# Calculated effective electron mass, minimum direct gap, formation energy and mean nearest-neighbour distance for crystals of four elements

For 7 crystals of four elements, effective electron mass, minimum direct gap, formation energy and mean nearest-neighbour distance were computed with r2SCAN, using VASP 6.6.1, and are collected below.

| crystal | structure | electron mass (mₑ) | minimum direct gap (eV) | formation energy (eV/atom) | mean nearest-neighbour distance (Å) |
|---|---|---|---|---|---|
| Bi3AsTe5Se | Cm | 0.145 | 0.7 | −0.21 | 2.94 |
| MgCdHgTe3 | P3m1 | 0.071 | 0.7 | −0.60 | 2.82 |
| Al3BAs2P2 | Pm | 0.360 | 1.0 | −0.43 | 2.22 |
| KZr2BiO6 | P4/mmm | 0.470 | 3.1 | −2.79 | 2.22 |
| KHf2InO6 | P4/mmm | 0.366 | 0.9 | −2.80 | 2.18 |
| Sr2ZrGeO6 | Fm-3m | 0.997 | 4.8 | −3.10 | 2.10 |
| SrTiAl2O6 | I-42m | 1.408 | 1.9 | −3.13 | 1.96 |

The highest formation energy in the table belongs to Bi3AsTe5Se (−0.21 eV/atom), the lowest formation energy to SrTiAl2O6 (−3.13 eV/atom). Set side by side, formation energy and mean nearest-neighbour distance mostly move in the same direction, a higher formation energy going with a larger mean nearest-neighbour distance. An exception is Al3BAs2P2 against MgCdHgTe3. Its formation energy is higher (−0.43 eV/atom against −0.60 eV/atom), yet its mean nearest-neighbour distance is smaller (2.22 Å against 2.82 Å). Mean formation energy: −2.96 eV/atom for the 4 crystals that contain oxygen, −0.41 eV/atom for all others.